The layer spacing and energy above the bulk below are computed values. We got them with SevenNet-l3i5+D3(BJ) in SevenNet 0.13.0, for 9 sheets that contain chlorine.

| crystal | form | layer spacing (Å) | energy above the bulk (J/m²) |
|---|---|---|---|
| LiBiCl4 | 2 layers | 5.929 | 0.169 |
| MgCdCl4 | 2 layers | 5.829 | 0.196 |
| MgCl2 | 4 layers | 5.718 | 0.203 |
| CdCl2 | 3 layers | 5.807 | 0.204 |
| BiTeCl | 3 layers | 6.290 | 0.277 |
| Zr2BrN2Cl | 3 layers | 9.456 | 0.295 |
| ZrHfN2Cl2 | 2 layers | 9.192 | 0.325 |
| Hf2PS2Cl | 2 layers | 5.918 | 0.381 |
| CuHClF | 2 layers | 5.745 | 0.578 |

For the energy above the bulk, the two ends are CuHClF at 0.578 J/m² and LiBiCl4 at 0.169 J/m². Compare the layer spacing with the energy above the bulk. There's no clear pattern in this table. The layer spacing of CdCl2 is 5.807 Å. For CuHClF it's 5.745 Å. Almost the same. But the energy above the bulk is 0.204 J/m² for one and 0.578 J/m² for the other.